A table of point defects in crystals that contain silver and their defect formation energy and maximum gap near the Fermi level

Below you will find 10 point defects in crystals that contain silver, each with its defect formation energy and maximum gap near the Fermi level. These numbers were calculated, not measured: the method is PBEsol, and the program is GPAW.

```
crystal      crystal structure                                                                defect  defect formation energy (eV)  max. gap near the Fermi level (eV)
AgH                   wurtzite                                           H vacancy, cell of 35 atoms                          0.16                                0.30
AgAuO                     Cmme                                   Au-on-Ag antisite, cell of 24 atoms                          0.47                                0.40
AgBiS2                    R-3m                                          Ag vacancy, cell of 27 atoms                          0.13                                0.54
AgBiSe2                   R-3m                                          Bi vacancy, cell of 27 atoms                          1.47                                0.54
Cu7AgO4                   P2/m                            Cu vacancy (site 4 of 4), cell of 23 atoms                          0.66                                0.56
Ag2O                  P4_2/nnm  O vacancy, +1.5% biaxial strain in the (001) plane, cell of 23 atoms                          0.48                                0.72
Li3Ag3BrCl5               P3m1                                     Ag interstitial, cell of 37 atoms                          1.95                                0.95
TaAgO3                    R-3c                                   Ag-on-Ta antisite, cell of 40 atoms                         11.88                                1.14
MgAg6Cl8                 Fm-3m                                     Cl interstitial, cell of 31 atoms                          0.85                                1.35
Cs2AgBiF6                Fm-3m                                          Cs vacancy, cell of 29 atoms                          3.87                                2.77
```

As a general tendency, the maximum gap near the Fermi level is larger where the defect formation energy is higher. The trend is not followed by the Bi vacancy in AgBiSe2 and the O vacancy in Ag2O. The defect formation energy of the Bi vacancy in AgBiSe2 is higher (1.47 eV, against 0.48 eV for the O vacancy in Ag2O), while the maximum gap near the Fermi level of the Bi vacancy in AgBiSe2, at 0.54 eV, is smaller than the 0.72 eV of the O vacancy in Ag2O. We find the same kind of exception for the Ag interstitial in Li3Ag3BrCl5 and the Cl interstitial in MgAg6Cl8. With 1.95 eV, the Ag interstitial in Li3Ag3BrCl5 has the higher defect formation energy, while the Cl interstitial in MgAg6Cl8 has 0.85 eV. The maximum gap near the Fermi level of the Ag interstitial in Li3Ag3BrCl5, however, is smaller: 0.95 eV against 1.35 eV for the Cl interstitial in MgAg6Cl8. For these defect energies, the defects are neutral and the atoms are exchanged with the pure elements.